## Crystals that contain yttrium: net spin moment per atom, degree of spin polarisation near the Fermi level and density of states near the Fermi level

Below are calculated net spin moment per atom, degree of spin polarisation near the Fermi level and density of states near the Fermi level for 8 crystals that contain yttrium. Method: PBEsol, program: GPAW 26.7.0. These results don't show whether each crystal can be made. Some have only been described on paper.

```
crystal,net moment per atom (μB),degree of spin polarisation (%),DOS within 0.2 eV of the Fermi level (states/eV per atom)
CaY2CrO6 (R-3),0.200,100.0,0.560
YTiAl2O6 (P4/mmm),0.100,99.8,0.282
Y2V2S3O3 (P-4m2),0.380,67.8,0.430
Y2NiO4 (I4/mmm),0.098,54.5,0.343
Y2Co2S3O3 (P-4m2),0.128,32.5,0.639
YNbFe4 (F-43m),0.974,17.8,0.845
Y2AlRuO6 (P4/mmm),0.054,12.3,0.335
YMn2GeC (Cmcm),0.511,1.9,0.593
```

- Net spin moment per atom and density of states near the Fermi level tend to move together here. The crystals with a larger net spin moment per atom mostly show a higher density of states near the Fermi level.
- Y2V2S3O3 and Y2Co2S3O3 go against this. Y2V2S3O3 has the larger net spin moment per atom of the two (0.380 μB against 0.128 μB), yet its density of states near the Fermi level is lower: 0.430 states/eV per atom against 0.639 states/eV per atom.
- Of all the crystals here, YTiAl2O6 has the lowest density of states near the Fermi level, 0.282 states/eV per atom, and YNbFe4 the highest, 0.845 states/eV per atom.